**Computed mean nearest-neighbour distance, band gap and effective electron mass, crystals of space group P4/m**

The mean nearest-neighbour distance, band gap and effective electron mass shown here were calculated for 15 crystals of space group P4/m with VASP 6.6.1 at the PBEsol level.

| crystal | mean nearest-neighbour distance (Å) | band gap (eV) | electron mass (mₑ) |
|---|---|---|---|
| Sr4ZrHf3O12 | 2.17 | 3.949 | 0.648 |
| Sr2HfTiO6 | 2.11 | 2.382 | 0.643 |
| HfSnPb2O6 | 2.18 | 2.296 | 0.283 |
| Li2TaNbO6 | 2.05 | 2.011 | 0.441 |
| Na2TaNbO6 | 2.08 | 1.920 | 0.412 |
| HfGe2SnO6 | 2.12 | 1.585 | 0.345 |
| Sr2HfPbO6 | 2.18 | 1.552 | 0.346 |
| Li2TiWO6 | 1.99 | 1.541 | 0.475 |
| Li2NbSbO6 | 2.04 | 1.534 | 0.349 |
| Cs2BaSnI6 | 3.31 | 1.506 | 0.256 |
| Sr2ZrPbO6 | 2.19 | 1.471 | 0.330 |
| Rb2SnPbCl6 | 2.91 | 1.465 | 0.245 |
| HfCd2SnO6 | 2.11 | 1.009 | 0.213 |
| Cs2SnPbI6 | 3.27 | 0.739 | 0.134 |
| Cs2GeSnCl6 | 2.85 | 0.497 | 0.140 |

For most crystals, the larger the band gap, the larger the effective electron mass. The trend does not always hold. HfSnPb2O6 has a larger band gap than Li2TiWO6 (2.296 eV against 1.541 eV), yet its effective electron mass is smaller: 0.283 mₑ compared with 0.475 mₑ. Sr4ZrHf3O12 and Cs2SnPbI6 mark the two ends of the range in effective electron mass, with 0.648 mₑ and 0.134 mₑ. Averaged over the 7 crystals that contain tin, the effective electron mass is 0.231 mₑ. For the remaining crystals it is 0.456 mₑ. Some of these crystals exist only on paper. Calculations like these cannot tell whether each of them can be made.